The formation energy, Young's modulus and bulk modulus of 7 crystals that contain germanium are given below. These values come from calculations with PBE+D3(BJ) in SIESTA.

| crystal | structure | formation energy (eV/atom) | Young's modulus (GPa) | bulk modulus (GPa) |
|---|---|---|---|---|
| KAgGeF6 | F-43m | -2.249 | 28 | 39.8 |
| Mg6SiGeSn | Imm2 | -0.193 | 103 | 55.2 |
| MgGeN2 | R3m | -0.553 | 156 | 125.1 |
| MgGeO2 | P2_1/m | -1.833 | 70 | 60.5 |
| Mg3GeO4 | Cmmm | -2.285 | 220 | 140.1 |
| Mg6SiGe2 | Immm | -0.241 | 117 | 60.6 |
| Ge2SnSe3S3 | P31m | -0.329 | 58 | 39.4 |

Next we compare the bulk modulus with the Young's modulus. Crystals with a higher bulk modulus mostly have a higher Young's modulus as well. An exception to the trend: KAgGeF6 has a higher bulk modulus than Ge2SnSe3S3 (39.8 GPa against 39.4 GPa), but a lower Young's modulus (28 GPa against 58 GPa). The bulk modulus ranges from 39.4 GPa for Ge2SnSe3S3 to 140.1 GPa for Mg3GeO4. So Mg3GeO4 has the highest value, and Ge2SnSe3S3 has the lowest.